**Crystals of space group I-4 that contain oxygen, maximum atomic spin moment and lattice parameter a**

This entry collects 8 crystals of space group I-4 that contain oxygen. For each one I list the maximum atomic spin moment and lattice parameter a, calculated in CP2K at the PBE level.

| crystal | max. spin moment of an atom (μB) | a (Å) |
|---|---|---|
| BaSrRuSnO6 | 1.5 | 5.788 |
| TaOsSb2O8 | 0.5 | 5.293 |
| TaOsBi2O8 | 0.6 | 5.375 |
| TaOsAs2O8 | 0.4 | 5.070 |
| LiMnAsO4 | 4.8 | 5.019 |
| BaSrRuPbO6 | 1.7 | 5.920 |
| LiNiAsO4 | 1.6 | 5.045 |
| BaRuSnPbO6 | 1.5 | 5.802 |

I get the smallest maximum atomic spin moment for TaOsAs2O8 (0.4 μB) and the largest maximum atomic spin moment for LiMnAsO4 (4.8 μB). There is no clear trend linking the maximum atomic spin moment to the lattice parameter a across these rows.

I split the table: the 3 crystals that contain tantalum average 0.5 μB in maximum atomic spin moment, the remaining ones 2.2 μB. Replacing one element by the next in its group, TaOsAs2O8 0.4 μB, TaOsSb2O8 0.5 μB, TaOsBi2O8 0.6 μB, raises the maximum atomic spin moment each time.